**Crystals of space group R-3m: maximum zone-centre phonon frequency without LO shift and band gap**

Table of maximum zone-centre phonon frequency without LO shift and band gap for 15 crystals of space group R-3m. The calculations were done in CP2K 2026.2 with optB88-vdW. The mean atomic mass is not a calculated result. It follows directly from the formula.

| crystal | mean atomic mass (u) | max. phonon at Γ, no LO shift (cm⁻¹) | band gap (eV) |
|---|---|---|---|
| CsLaTe2 | 132 | 141.08 | 1.52 |
| LaTlTe2 | 150 | 135.75 | 0.94 |
| CdCl2 | 61 | 224.52 | 3.21 |
| AlIn | 71 | 176.66 | 0.00 |
| CuScO2 | 35 | 677.70 | 2.12 |
| CaCN2 | 20 | 1993.72 | 3.52 |
| HgPbTe2 | 166 | 99.60 | 0.00 |
| CsBiS2 | 102 | 241.66 | 1.20 |
| LiCoO2 | 24 | 575.45 | 1.27 |
| ZrGeN2 | 48 | 543.85 | 0.25 |
| SnS2 | 61 | 331.74 | 0.94 |
| SrHg2As2 | 128 | 148.71 | 0.00 |
| In2Te3 | 122 | 139.19 | 0.00 |
| LiAlS2 | 25 | 474.01 | 2.57 |
| LaTlS2 | 102 | 240.27 | 1.90 |

In most cases the crystal with the higher maximum zone-centre phonon frequency without LO shift has the lower mean atomic mass. CsBiS2 and CdCl2 don't fit this. The maximum zone-centre phonon frequency without LO shift of CsBiS2 is higher (241.66 cm⁻¹ vs. 224.52 cm⁻¹), but its mean atomic mass of 102 u is higher than the 61 u of CdCl2. The maximum zone-centre phonon frequency without LO shift of CaCN2 is highest in the table at 1993.72 cm⁻¹, while that of HgPbTe2 is lowest at 99.60 cm⁻¹.